**Density of states near the Fermi level, mean nearest-neighbour distance and formation energy of crystals of three elements**

Here we have 12 crystals of three elements, and for each one the table lists the density of states near the Fermi level, mean nearest-neighbour distance and formation energy, all calculated with LDA in SIESTA.

```json
[
  {"crystal": "Si5GeC4 (R3m)", "DOS within 0.2 eV of the Fermi level (states/eV per atom)": 0.2, "mean nearest-neighbour distance (Å)": 1.886, "formation energy (eV/atom)": 0.4351},
  {"crystal": "Mo2GeC (P-6m2)", "DOS within 0.2 eV of the Fermi level (states/eV per atom)": 0.4, "mean nearest-neighbour distance (Å)": 2.287, "formation energy (eV/atom)": -0.0577},
  {"crystal": "AgSnN (P6_3mc)", "DOS within 0.2 eV of the Fermi level (states/eV per atom)": 0.1, "mean nearest-neighbour distance (Å)": 2.311, "formation energy (eV/atom)": 0.2069},
  {"crystal": "Sc3AlN (Pm-3m)", "DOS within 0.2 eV of the Fermi level (states/eV per atom)": 0.4, "mean nearest-neighbour distance (Å)": 2.348, "formation energy (eV/atom)": -1.4024},
  {"crystal": "NiRuGe (P6_3/mmc)", "DOS within 0.2 eV of the Fermi level (states/eV per atom)": 0.8, "mean nearest-neighbour distance (Å)": 2.438, "formation energy (eV/atom)": -0.0681},
  {"crystal": "Ti2Se3S (Cm)", "DOS within 0.2 eV of the Fermi level (states/eV per atom)": 0.3, "mean nearest-neighbour distance (Å)": 2.454, "formation energy (eV/atom)": -1.3314},
  {"crystal": "Ru2MoSi6 (I4/mmm)", "DOS within 0.2 eV of the Fermi level (states/eV per atom)": 0.5, "mean nearest-neighbour distance (Å)": 2.507, "formation energy (eV/atom)": -0.4069},
  {"crystal": "TaSn2S6 (P-3m1)", "DOS within 0.2 eV of the Fermi level (states/eV per atom)": 0.2, "mean nearest-neighbour distance (Å)": 2.528, "formation energy (eV/atom)": -0.8329},
  {"crystal": "Co2CuAg3 (P2/m)", "DOS within 0.2 eV of the Fermi level (states/eV per atom)": 0.9, "mean nearest-neighbour distance (Å)": 2.535, "formation energy (eV/atom)": 0.4070},
  {"crystal": "Al2CoPt (Heusler)", "DOS within 0.2 eV of the Fermi level (states/eV per atom)": 0.6, "mean nearest-neighbour distance (Å)": 2.537, "formation energy (eV/atom)": -0.8270},
  {"crystal": "SrRhAs (P6_3/mmc)", "DOS within 0.2 eV of the Fermi level (states/eV per atom)": 0.9, "mean nearest-neighbour distance (Å)": 2.688, "formation energy (eV/atom)": -0.8387},
  {"crystal": "In2BiSb (P4mm)", "DOS within 0.2 eV of the Fermi level (states/eV per atom)": 0.2, "mean nearest-neighbour distance (Å)": 3.024, "formation energy (eV/atom)": 0.0001}
]
```

Of all the crystals here, Si5GeC4 gives the highest formation energy, 0.4351 eV/atom, and Sc3AlN the lowest formation energy, −1.4024 eV/atom. Here the formation energy doesn't say much about the mean nearest-neighbour distance, and the two don't line up in any clear way. If we take just the 3 crystals that contain germanium, their formation energy averages 0.1031 eV/atom, against −0.5584 eV/atom for the other crystals.